For 8 films with (110) faces that contain iridium, we calculated the work function, mean nearest-neighbour distance and surface energy with PBEsol, using Quantum ESPRESSO. The results are collected in the table.

```
crystal           crystal structure    film  work function (eV)  mean nearest-neighbour distance (Å)  surface energy (J/m²)
IrSn2(110)                 fluorite   4.5 Å               4.598                                2.666                   1.04
YIr(110)                  CsCl type  14.3 Å               3.800                                2.876                   1.62
Al5Ni2IrRu2(110)               P4mm   6.3 Å               4.867                                2.491                   2.19
IrMoO5(110)                    Amm2   4.1 Å               6.338                                1.819                   0.78
CaHfZnIr(110)                 F-43m   7.0 Å               3.625                                2.729                   1.07
AlIr(110)                 CsCl type   6.3 Å               5.105                                2.552                   2.23
Co2AgIr(110)                   Pmmm   4.3 Å               5.092                                2.488                   1.92
NiIrSi2(110)                   Pmm2   6.7 Å               4.911                                2.323                   1.38
```

- The mean nearest-neighbour distance ranges from 1.819 Å for IrMoO5(110) to 2.876 Å for YIr(110).
- The work function and the mean nearest-neighbour distance tend to move in opposite directions in this table, although not every pair of crystals follows the pattern.
- Not every pair fits. Take AlIr(110) (work function 5.105 eV, mean nearest-neighbour distance 2.552 Å) and NiIrSi2(110) (work function 4.911 eV, mean nearest-neighbour distance 2.323 Å): AlIr(110) has the larger work function, yet its mean nearest-neighbour distance is larger.